# Minimum direct gaps across crystals of space group P4mm

The table below covers 9 crystals of space group P4mm. The minimum direct gaps in it were calculated with G0W0@PBE, using ABINIT. We took the structures as relaxed with PBE and then ran the calculations on them. You get the mean atomic mass straight from the formula, so it isn't a calculated result.

```
crystal    minimum direct gap (eV)  mean atomic mass (u)
CsRbICl                       6.28                 95.18
KNaHI                         5.95                 47.50
PbTiO3                        4.44                 60.61
TiGeO3                        4.33                 33.70
SrTiO3                        3.90                 36.70
K2Ca2AsP                      2.13                 44.04
K2Ca2SbAs                     1.96                 59.17
K2Mg2BiSb                     1.12                 76.26
K2Na2PBr                      0.72                 39.18
```

The minimum direct gap spans from 0.72 eV for K2Na2PBr up to 6.28 eV for CsRbICl. Knowing the mean atomic mass of a crystal in this table doesn't really tell you much about its minimum direct gap. For the minimum direct gap, the 5 crystals that contain potassium give a mean of 2.38 eV, and all the others a mean of 4.74 eV.

It is worth keeping in mind that some of these crystals exist only on paper. The calculations say nothing about whether each one can actually be made.